### Density, volume per atom and density of states near the Fermi level in crystals that contain indium

Here we collect the density, volume per atom and density of states near the Fermi level of 8 crystals that contain indium. The values come from calculations with PBEsol, run in GPAW. Unlike the other columns, the mean atomic mass is not computed. It is fixed by the formula.

```
crystal,structure,density (g/cm³),mean atomic mass (u),volume per atom (Å³),DOS within 0.2 eV of the Fermi level (states/eV per atom)
CrIn2FeCu4,R-3m,8.755,73.96,14.03,0.532
MgTi4InC2,P-6m2,4.941,44.33,14.90,0.610
ScTiInC,P-6m2,5.668,54.91,16.09,0.615
InNi2AuSb,P3m1,10.956,110.19,16.70,0.396
InAg2,P6_3/mmc,9.961,110.19,18.37,0.225
InAgAuPd,P3m1,10.888,131.52,20.06,0.304
TaInS2,P-6m2,7.397,89.97,20.20,0.312
In2P3,C2/m,4.740,64.51,22.60,0.228
```

Of all crystals here, ScTiInC has the highest density of states near the Fermi level, with 0.615 states/eV per atom. At the other end is InAg2, with 0.225 states/eV per atom. The volume per atom tends to fall as the density of states near the Fermi level rises. When the density of states near the Fermi level is higher, the volume per atom is mostly smaller. ScTiInC and CrIn2FeCu4 break the pattern. The density of states near the Fermi level is 0.615 states/eV per atom for ScTiInC and 0.532 states/eV per atom for CrIn2FeCu4. The volume per atom is 16.09 Å³ for ScTiInC and 14.03 Å³ for CrIn2FeCu4, so that of ScTiInC is larger. InAg2 and In2P3 match closely in density of states near the Fermi level (0.225 states/eV per atom, 0.228 states/eV per atom). Yet the volume per atom of InAg2 is 18.37 Å³, while that of In2P3 is 22.60 Å³.